Data on defect formation energy and gap between filled and empty levels for point defects in crystals that contain oxygen

Calculations with PBE in VASP supplied the defect formation energy and gap between filled and empty levels shown here for 8 point defects in crystals that contain oxygen.

| crystal | crystal structure | defect | defect formation energy (eV) | gap between filled and empty levels (eV) |
|---|---|---|---|---|
| ScInSi2O7 | C2 | Si vacancy, cell of 32 atoms | 14.716 | 0.000 |
| KNbO3 | R3m | K vacancy, cell of 34 atoms | 4.295 | 0.000 |
| Al3InO6 | R3 | In vacancy, cell of 39 atoms | 7.220 | 0.024 |
| MgZn4O5 | R3m | O vacancy (site 1 of 5), cell of 29 atoms | 4.228 | 0.757 |
| Al2GaInO6 | P-3m1 | O vacancy (next to 1 Al and 3 Ga), cell of 29 atoms | 5.135 | 1.283 |
| Al2O3 | R3m | O vacancy (site 2 of 3), cell of 34 atoms | 1.567 | 3.068 |
| BaWO4 | I4_1/a | O interstitial, cell of 25 atoms | 1.158 | 3.690 |
| YAlO3 | R3 | Al-on-Y antisite (site 1 of 2), cell of 40 atoms | 3.152 | 3.925 |

Splitting the table, the 3 crystals that contain indium average 0.436 eV in gap between filled and empty levels, while the others average 2.288 eV. Across the table, defect formation energy mostly falls as gap between filled and empty levels increases, so a larger gap between filled and empty levels tends to mean a lower defect formation energy. Consider the In vacancy in Al3InO6 and the K vacancy in KNbO3. Although the gap between filled and empty levels of the In vacancy in Al3InO6 is larger (0.024 eV against 0.000 eV), its defect formation energy is higher: 7.220 eV against 4.295 eV.

Defect energies here are for neutral defects, with atoms exchanged with the pure elements.